Crystals that contain phosphorus: maximum zone-centre phonon frequency without LO shift, density and mean nearest-neighbour distance

All maximum zone-centre phonon frequency without LO shift, density and mean nearest-neighbour distance values in the following table come from PBEsol calculations in VASP. The table covers 8 crystals that contain phosphorus.

```
crystal               max. phonon at Γ, no LO shift (cm⁻¹)  density (g/cm³)  mean nearest-neighbour distance (Å)
YGaP2 (P-4m2)                                          335            3.659                                 2.48
CaCuP (P-62m)                                          324            4.425                                 2.63
Cd2SiSnP4 (I-4)                                        453            4.481                                 2.36
LuAlP2 (P3m1)                                          400            4.500                                 2.43
CsZn4P3 (P4/mmm)                                       315            4.890                                 2.56
BaCdPF (P4/nmm)                                        291            5.760                                 2.65
NiP (Cmcm)                                             310            6.305                                 2.27
ZnHgP (half-Heusler)                                   128            8.225                                 2.69
```

The maximum zone-centre phonon frequency without LO shift ranges from 128 cm⁻¹ for ZnHgP up to 453 cm⁻¹ for Cd2SiSnP4. On the whole, maximum zone-centre phonon frequency without LO shift falls as density rises in this table, though not in every case. Compare Cd2SiSnP4 with YGaP2: with density values of 4.481 g/cm³ and 3.659 g/cm³, the density of Cd2SiSnP4 is higher. Its maximum zone-centre phonon frequency without LO shift, however, is higher, at 453 cm⁻¹ against 335 cm⁻¹.